Using Quantum ESPRESSO 7.5 at the PBEsol level, we calculated the maximum gap near the Fermi level and substitution energy of 13 phosphorus-doped crystals. The values are listed below.

| crystal | crystal structure | defect | max. gap near the Fermi level (eV) | substitution energy (eV) |
|---|---|---|---|---|
| VCu3Se4 | P-43m | P-doped, cell of 32 atoms | 0.698 | 1.206 |
| Na6ZnSe4 | P6_3mc | P-doped, cell of 44 atoms | 1.305 | 2.820 |
| Cd2SeS | Cm | P-doped, cell of 24 atoms | 0.542 | 2.194 |
| MgZn3O4 | P3m1 | P-doped, cell of 32 atoms | 0.204 | 4.745 |
| ZnCdSe2 | P6_3mc | P-doped, −1.5% biaxial strain in the (0001) plane, cell of 32 atoms | 0.623 | 1.720 |
| PtS | P4_2/mmc | P-doped, +1.5% biaxial strain in the (001) plane, cell of 32 atoms | 0.606 | 0.657 |
| GaN | wurtzite | P-doped, cell of 36 atoms | 1.466 | 2.242 |
| Ba2Bi2Se3O2 | C2/m | P-doped, cell of 27 atoms | 1.109 | 2.303 |
| Sc2O3 | C2/m | P-doped, cell of 45 atoms | 1.292 | 7.812 |
| Ta2O5 | Cmmm | P-doped, cell of 28 atoms | 0.719 | 7.299 |
| ZnS | R3m | P-doped, −1% biaxial strain in the (111) plane, cell of 32 atoms | 1.935 | 2.415 |
| SiC | P6_3mc | P-doped, cell of 48 atoms | 1.513 | 1.676 |
| MgZnTe2 | P3m1 | P-doped, cell of 36 atoms | 1.302 | 1.546 |

At the top of the range for maximum gap near the Fermi level is P-doped ZnS, with 1.935 eV. At the bottom is P-doped MgZn3O4, with 0.204 eV. For this set of crystals, the substitution energy neither rises nor falls consistently with the maximum gap near the Fermi level. With a maximum gap near the Fermi level of 1.305 eV, P-doped Na6ZnSe4 is very close to P-doped Sc2O3 (1.292 eV), but the substitution energy differs markedly between the two (2.820 eV against 7.812 eV). We treat the defects as neutral and give their energies for exchange of atoms with the pure elements.